## Computed Fermi velocity and volume per atom of crystals of space group C2/m that contain iridium

We calculated the Fermi velocity and volume per atom of 9 crystals of space group C2/m that contain iridium. The method was PBEsol, and the program was VASP 6.6.1. The results fill the table below.

| crystal | mean Fermi velocity (×10⁵ m/s) | volume per atom (Å³) |
|---|---|---|
| AgIrRu2 | 3.0 | 14.285 |
| Pd2RhIr | 3.4 | 14.097 |
| Mn2CoIr | 2.8 | 11.288 |
| Al3Ir | 6.0 | 14.489 |
| CoIr | 3.6 | 12.199 |
| Co2PtIr | 3.1 | 12.795 |
| RhIr3 | 5.7 | 13.928 |
| Cu2AgIr | 4.0 | 13.591 |
| AgPt2Ir | 2.7 | 15.091 |

Knowing the volume per atom of a crystal in this table tells you little about its Fermi velocity. On average, the volume per atom is 12.094 Å³ for the 3 crystals that contain cobalt, and 14.247 Å³ for the others. The volume per atom ranges from 11.288 Å³ for Mn2CoIr up to 15.091 Å³ for AgPt2Ir.